# Crystals of space group R3m and their maximum zone-centre phonon frequency without LO shift, bulk modulus and longitudinal speed of sound

Calculations with GPAW at the PBE level have now been completed for 10 crystals of space group R3m, and the table gives their maximum zone-centre phonon frequency without LO shift, bulk modulus and longitudinal speed of sound.

```
crystal	max. phonon at Γ, no LO shift (cm⁻¹)	bulk modulus (GPa)	longitudinal speed of sound (km/s)
B2PN	973	215	12.1
AlAsO3	741	102	6.1
Al2PN	629	110	8.3
GaBSbAs	591	75	5.2
BeSnAs2	455	59	4.7
Li2AlGaGe2	360	53	5.4
GaAlSb2	308	48	4.3
GeSnS2	240	36	3.7
ScTaPd2Sn2	219	119	4.6
Zn2TeSe	200	50	3.9
```

Crystals with a higher maximum zone-centre phonon frequency without LO shift mostly have a higher longitudinal speed of sound as well, though not in every case. For AlAsO3 and Al2PN, things go the other way: AlAsO3 leads in maximum zone-centre phonon frequency without LO shift with 741 cm⁻¹ against 629 cm⁻¹, but its longitudinal speed of sound is lower, at 6.1 km/s compared with 8.3 km/s.